Comparing minimum direct gaps across crystals of two elements

To get a feel for how such data can be read, we start from a table of 9 crystals of two elements. Their minimum direct gaps were calculated with revTPSS in VASP. It is important to know that the atomic positions and cell shapes came from an earlier relaxation with PBE. The values of mean atomic mass are not outcomes of the calculations but follow from the formula of each crystal.

\begin{tabular}{lrr}
\hline
crystal & minimum direct gap (eV) & mean atomic mass (u) \\
\hline
SiO2 (rutile) & 5.05 & 20.0 \\
Al2O3 (Fdd2) & 4.40 & 20.4 \\
SiC (wurtzite) & 3.87 & 20.0 \\
MnO2 (Pnma) & 1.13 & 29.0 \\
WO3 (P-42\_1m) & 1.13 & 58.0 \\
In2O3 (Pbcn) & 0.76 & 55.5 \\
Si3Ge (Cmcm) & 0.57 & 39.2 \\
In2O3 (Fdd2) & 0.51 & 55.5 \\
SiGe (wurtzite) & 0.44 & 50.4 \\
\hline
\end{tabular}

Reading down the column, we find that the minimum direct gap is largest for SiO2, at 5.05 eV, and smallest for SiGe, at 0.44 eV. There is a clear inverse trend between the mean atomic mass and the minimum direct gap. On the whole, the crystals with a higher mean atomic mass show a smaller minimum direct gap. An exception can be found in WO3 and SiGe. With 58.0 u, WO3 has a higher mean atomic mass than SiGe with 50.4 u, yet its minimum direct gap (1.13 eV) is larger than the minimum direct gap of SiGe (0.44 eV).